### Calculated density and lattice parameter a for crystals of space group P3m1 that contain nitrogen

Calculated with LDA in VASP, the density and lattice parameter a of 11 crystals of space group P3m1 that contain nitrogen are collected in the table below. No calculation enters the mean atomic mass, which the formula alone fixes.

| crystal | density (g/cm³) | mean atomic mass (u) | a (Å) |
|---|---|---|---|
| GaB5PN5 | 3.179 | 19 | 2.560 |
| AlB2N3 | 3.469 | 15 | 2.720 |
| MgVN2 | 4.289 | 26 | 2.968 |
| ScAl2InN4 | 4.536 | 34 | 3.285 |
| Ga2InAs2N | 5.842 | 70 | 3.787 |
| YInN2 | 5.980 | 58 | 3.691 |
| Ga2InAsN2 | 6.255 | 60 | 3.515 |
| Al2WMoN4 | 7.450 | 49 | 2.963 |
| MgHfN2 | 7.993 | 58 | 3.210 |
| Zr2TaC2N | 9.498 | 67 | 3.213 |
| ZrTaNb2N4 | 10.095 | 64 | 2.980 |

Ga2InAs2N has the largest lattice parameter a, 3.787 Å, while GaB5PN5 has the smallest, 2.560 Å. The lattice parameter a and the mean atomic mass mostly rise together across the table. The tendency fails for ScAl2InN4 and ZrTaNb2N4. Although ScAl2InN4 has the larger lattice parameter a, 3.285 Å against 2.980 Å, its mean atomic mass of 34 u is lower than the 64 u of ZrTaNb2N4. The comparison of YInN2 with Zr2TaC2N gives one more exception. Although YInN2 has the larger lattice parameter a (3.691 Å against 3.213 Å), its mean atomic mass is lower than that of Zr2TaC2N (58 u against 67 u). The 4 crystals that contain indium have a mean lattice parameter a of 3.570 Å, the others one of 2.945 Å. With almost equal lattice parameters a of 2.968 Å and 2.980 Å, the crystals MgVN2 and ZrTaNb2N4 still differ in mean atomic mass, at 26 u and 64 u.